We computed change in volume per atom, substitution energy and distance to the site's neighbours with PET-OMat-S+D3(BJ) in UPET for 13 copper-doped crystals, and the table gives the results.

```
crystal   crystal structure                                                                defect  change in volume (%)  substitution energy (eV)  mean distance to neighbours (Å)
ZnCdO2                 P3m1  Cu-doped, −2.4% biaxial strain in the (0001) plane, cell of 36 atoms                  -0.1                     2.645                             1.99
MgZn4O5              I4/mmm                                            Cu-doped, cell of 50 atoms                  -0.2                     2.159                             2.15
MgZnO2                   P2                                            Cu-doped, cell of 32 atoms                  -0.3                     2.106                             2.14
MgSiN2               Pna2_1                                            Cu-doped, cell of 32 atoms                  -0.3                     3.721                             2.09
Zn2PHO5                 P-1                                            Cu-doped, cell of 36 atoms                  -0.3                     2.329                             2.05
ZrPtSi                 Pnma                                            Cu-doped, cell of 24 atoms                  -0.6                     1.700                             2.45
MgZnH4O4               C2/m                                            Cu-doped, cell of 40 atoms                  -0.9                     5.367                             2.13
SiSe2                  Ibam                                            Cu-doped, cell of 36 atoms                  -1.1                     2.792                             2.36
Rb2MnS2                Ibam                                            Cu-doped, cell of 30 atoms                  -1.4                     0.687                             2.40
TiPtGe         half-Heusler                                            Cu-doped, cell of 24 atoms                  -1.5                     1.907                             2.50
CdHg4Te5              I-4m2                                            Cu-doped, cell of 30 atoms                  -2.6                     0.375                             2.56
MoSnS4                P-6m2                                            Cu-doped, cell of 24 atoms                  -3.1                     1.014                             2.42
PbI2                 P6_3mc                                            Cu-doped, cell of 24 atoms                  -3.6                     2.290                             2.94
```

- On the whole, a crystal with a larger change in volume per atom usually has a smaller distance to the site's neighbours.
- The tendency does not hold for Cu-doped MgZn4O5 compared with Cu-doped MgSiN2. Although the change in volume per atom of Cu-doped MgZn4O5 is larger, at -0.2 % against -0.3 %, its distance to the site's neighbours of 2.15 Å is larger than the 2.09 Å of Cu-doped MgSiN2.
- Cu-doped SiSe2 and Cu-doped ZrPtSi form one more exception. Although Cu-doped ZrPtSi has the larger change in volume per atom (-0.6 %, compared with -1.1 % for Cu-doped SiSe2), the distance to the site's neighbours of Cu-doped ZrPtSi is larger, at 2.45 Å against 2.36 Å.
- Taking the 5 crystals that contain oxygen on their own gives a mean change in volume per atom of -0.4 %, against -1.8 % for the others.
- At one end of the change in volume per atom range we find Cu-doped ZnCdO2 with -0.1 %, and at the other end Cu-doped PbI2 with -3.6 %.